Computed densities of states near the Fermi level for crystals of four elements

Calculated values of the densities of states near the Fermi level for 19 crystals of four elements are summarized below. The calculations used PBE+rVV10L as implemented in VASP 6.6.1. Relaxation of the crystal structures had been carried out earlier, with PBEsol. Unlike the other columns, the mean atomic mass is fixed by the formula and was not calculated.

```
crystal      structure  DOS within 0.2 eV of the Fermi level (states/eV per atom)  mean atomic mass (u)
ZrCuSiP         P4/nmm                                                      0.166                 53.46
HfTaNbSi6           P2                                                      0.219                 68.98
CoNi3Si2Ge2       P4mm                                                      0.222                 54.56
Ni2Pt2Si3Ge         Pm                                                      0.242                 83.05
SrCaTa2O6        I-42m                                                      0.262                 58.56
Sr2ZrRuO6       P4/mmm                                                      0.283                 46.35
Ta2Nb3CN4           Cm                                                      0.324                 70.87
Sr2TiRuO6       P4/mmm                                                      0.337                 42.02
ZrTaNb2N4         R-3m                                                      0.393                 64.25
Hf2TaNbC4         Pmmm                                                      0.395                 84.86
La2ScTiO6       P4/mmm                                                      0.413                 46.66
Hf2TaNbSi4        Pmmm                                                      0.445                 92.90
KCo2SbAs          I4mm                                                      0.446                 70.73
Ta2V3CN4            Cm                                                      0.455                 58.28
ZrHfCo4Si4        C2/m                                                      0.520                 61.78
ZrTi2NbSi4        Pmmm                                                      0.541                 49.03
HfTi2PbO6       P4/mmm                                                      0.662                 57.74
LuAlNiRe         F-43m                                                      0.796                111.71
FeCo3Ni3Ge        P4mm                                                      0.909                 60.17
```

The data give no clear sign that the density of states near the Fermi level depends on the mean atomic mass. The density of states near the Fermi level ranges from 0.166 states/eV per atom for ZrCuSiP to 0.909 states/eV per atom for FeCo3Ni3Ge.